Calculated Young's modulus, Poisson's ratio and mean nearest-neighbour distance for crystals that contain iridium

Calculated data: Young's modulus, Poisson's ratio and mean nearest-neighbour distance of 18 crystals that contain iridium. Method: LDA. Program: VASP 6.6.1.

```
crystal             Young's modulus (GPa)  Poisson's ratio  mean nearest-neighbour distance (Å)
Al2CuIr (Heusler)                   142.9           0.3782                                 2.57
LiGa2Ir (Heusler)                   118.7           0.3683                                 2.58
MgZrTlIr (F-43m)                    101.3           0.3859                                 2.84
IrRu (P4/mmm)                       620.6           0.2352                                 2.67
MgZrAlIr (F-43m)                    175.1           0.3156                                 2.75
NiIrSi4 (P4/mmm)                    149.5           0.3672                                 2.36
MgZrInIr (F-43m)                    146.3           0.3390                                 2.82
Al2CoIr (P4/mmm)                    324.3           0.2671                                 2.48
AlCuIr2 (P4/mmm)                    293.8           0.3203                                 2.55
NiIr3 (P4/mmm)                      504.0           0.2670                                 2.59
LiCoIrSi (F-43m)                    309.0           0.2771                                 2.41
Hf2AgIrSn2 (R3m)                    165.1           0.3059                                 2.68
LiIr2Si (Heusler)                   361.5           0.2724                                 2.49
RhIr3O8 (Cmmm)                      281.8           0.3499                                 1.94
HfIr3 (Cu3Au type)                  446.5           0.2717                                 2.76
IrSbS (Pmn2_1)                      213.9           0.2749                                 2.44
LiIn2Ir (Heusler)                   118.6           0.3452                                 2.77
IrO2 (Pa-3)                         412.3           0.3043                                 1.98
```

- The Poisson's ratio mostly runs against the Young's modulus. A higher Young's modulus tends to mean a lower Poisson's ratio.
- An example that breaks the trend is RhIr3O8, whose Young's modulus of 281.8 GPa is higher than the 165.1 GPa of Hf2AgIrSn2, but whose Poisson's ratio of 0.3499 is higher than the 0.3059 of Hf2AgIrSn2.
- The Poisson's ratio of MgZrTlIr is 0.3859, the highest here. The Poisson's ratio of IrRu is 0.2352, the lowest here.